The table lists 15 crystals that contain sulfur together with their band gap, mean nearest-neighbour distance and formation energy, calculated with rMS-RPBEl in VASP.

\begin{tabular}{lrrr}
\hline
crystal & band gap (eV) & mean nearest-neighbour distance (Å) & formation energy (eV/atom) \\
\hline
SnS2 (Pbcn) & 0.0 & 2.54 & -0.1088 \\
AgBS2 (I-42d) & 2.3 & 2.11 & -0.1592 \\
LiAgB2S4 (I-4) & 2.3 & 2.09 & -0.4698 \\
Al2Ag2Se3S (C2) & 1.7 & 2.41 & -0.6003 \\
AlAgSeS (I2\_12\_12\_1) & 1.9 & 2.39 & -0.6308 \\
Al2Ag2SeS3 (C2) & 2.1 & 2.37 & -0.6650 \\
AlAgS2 (I-42d) & 2.3 & 2.35 & -0.7015 \\
MgHgS2 (P3m1) & 1.0 & 2.51 & -0.7313 \\
LiBS2 (I-42d) & 3.0 & 2.07 & -0.7797 \\
NbS (NiAs type) & 0.0 & 2.52 & -0.8425 \\
TiS2 (Pca2\_1) & 0.6 & 2.40 & -1.0188 \\
MgZnS2 (P3m1) & 2.8 & 2.39 & -1.0467 \\
HfS2 (Pca2\_1) & 1.4 & 2.53 & -1.3414 \\
ZrS2 (Pca2\_1) & 1.2 & 2.54 & -1.3920 \\
Zr2HfTiS2O6 (C2) & 1.5 & 2.03 & -2.5443 \\
\hline
\end{tabular}

A larger mean nearest-neighbour distance goes, as a rule, with a smaller band gap. The tendency does not hold for MgZnS2 and Zr2HfTiS2O6. With a mean nearest-neighbour distance of 2.39 Å, MgZnS2 exceeds Zr2HfTiS2O6 (2.03 Å), but the band gap of MgZnS2, 2.8 eV, is larger than that of Zr2HfTiS2O6, 1.5 eV. The mean nearest-neighbour distance hardly distinguishes TiS2 from MgZnS2 (2.40 Å against 2.39 Å). The band gap, however, is 0.6 eV for TiS2 and 2.8 eV for MgZnS2. Of the crystals listed, 3 contain boron. Their mean band gap is 2.5 eV, while that of the others is 1.4 eV. The band gap increases throughout the series TiS2 0.6 eV, ZrS2 1.2 eV, HfS2 1.4 eV, whose members differ only by one element descending its group.